### Computed Young's modulus, bulk modulus, density and mean nearest-neighbour distance of crystals that contain cobalt

The values of Young's modulus, bulk modulus, density and mean nearest-neighbour distance in the table come from MEAM calculations in LAMMPS on 15 crystals that contain cobalt.

| crystal | structure | Young's modulus (GPa) | bulk modulus (GPa) | density (g/cm³) | mean nearest-neighbour distance (Å) |
|---|---|---|---|---|---|
| Co4Pd | I4/mmm | 272 | 220.9 | 9.590 | 2.5170 |
| Co4Pd | Cmcm | 264 | 233.4 | 9.547 | 2.4773 |
| Co6Pd | P-3m1 | 237 | 211.8 | 9.324 | 2.4990 |
| CoNi4 | C2/m | 241 | 198.5 | 8.894 | 2.4901 |
| CoCu3 | Pmmm | 156 | 158.1 | 8.802 | 2.5285 |
| MnFeCo6 | Fm-3m | 211 | 201.9 | 8.569 | 2.5151 |
| MnFeCo2Ni4 | C2/m | 212 | 194.6 | 8.542 | 2.5115 |
| Mn2FeCo2Ni7 | Pm | 204 | 184.9 | 8.530 | 2.4998 |
| Fe2CoNi3 | C2 | 207 | 191.0 | 8.446 | 2.4955 |
| Mn3Co3Ni4 | P4mm | 187 | 177.9 | 8.407 | 2.5057 |
| MnFeCoNi2 | Pc | 183 | 181.1 | 8.333 | 2.5016 |
| Fe2CoNi | Imm2 | 191 | 200.9 | 8.326 | 2.5155 |
| MnFe2Co3 | Cmmm | 185 | 201.4 | 8.221 | 2.4467 |
| Fe6Co5Ni | Pmmm | 200 | 210.0 | 8.191 | 2.4671 |
| Mn2FeCo | P4/mmm | 148 | 165.7 | 7.983 | 2.4627 |

Co4Pd (Cmcm) shows the highest bulk modulus in the table (233.4 GPa), while CoCu3 shows the lowest (158.1 GPa). Crystals with a higher bulk modulus mostly have a higher Young's modulus as well. An exception is MnFe2Co3, whose bulk modulus of 201.4 GPa is higher than that of Mn2FeCo2Ni7 (184.9 GPa), while its Young's modulus, 185 GPa, is lower than that of Mn2FeCo2Ni7, 204 GPa.